We calculated the mean nearest-neighbour distance and band gap of 9 crystals that contain fluorine with SCAN in VASP and give the results in the table. The mean atomic mass needs no calculation of the crystal. It is fixed by the chemical formula.

```
crystal          structure  mean atomic mass (u)  mean nearest-neighbour distance (Å)  band gap (eV)
ScH2F               P4/mmm                 16.49                               1.9524           2.66
CaF2              fluorite                 26.02                               2.3466           7.91
GaF3                  R-3c                 31.68                               1.8930           6.06
CsMgF3    cubic perovskite                 42.84                               2.2594           7.97
K2PtF6               P-3m1                 43.03                               2.1272           3.23
Rb2PtF6              P-3m1                 53.33                               2.1616           3.31
BaF2              fluorite                 58.44                               2.6732           7.35
La2HSe2F             P-6m2                 75.96                               2.6487           2.26
HgF2              fluorite                 79.53                               2.4020           1.31
```

In most cases a crystal whose mean nearest-neighbour distance is larger than another's also has a mean atomic mass that is higher. One case against the tendency: CaF2 has a mean nearest-neighbour distance of 2.3466 Å and K2PtF6 one of 2.1272 Å, but the mean atomic mass of CaF2 (26.02 u) is lower than that of K2PtF6 (43.03 u). No crystal here has a mean nearest-neighbour distance above that of BaF2, which is 2.6732 Å, and none has one below that of GaF3, which is 1.8930 Å.